Below are 9 crystals of space group Fmmm with their volume per atom and lattice parameter c. I computed every value in SIESTA at the vdW-DF-cx level.

| crystal | volume per atom (Å³) | c (Å) |
|---|---|---|
| NbMo2 | 16.119 | 13.460 |
| WMo2 | 15.640 | 13.357 |
| ReMo2 | 15.252 | 13.272 |
| Rb2Ni3S4 | 20.997 | 13.225 |
| CoMo2 | 13.631 | 11.849 |
| In2TeSe | 30.139 | 11.690 |
| Co7Pd | 11.095 | 10.031 |
| Co7Rh | 11.007 | 9.998 |
| Co7Ir | 11.005 | 9.973 |

The lattice parameter c ranges from 9.973 Å for Co7Ir up to 13.460 Å for NbMo2. On the whole, a larger volume per atom goes with a larger lattice parameter c in this table. This does not hold for In2TeSe and WMo2: In2TeSe has the larger volume per atom of the two, 30.139 Å³ against 15.640 Å³, and still the smaller lattice parameter c, 11.690 Å against 13.357 Å. The 4 crystals that contain cobalt have a mean lattice parameter c of 10.463 Å, the others one of 13.001 Å.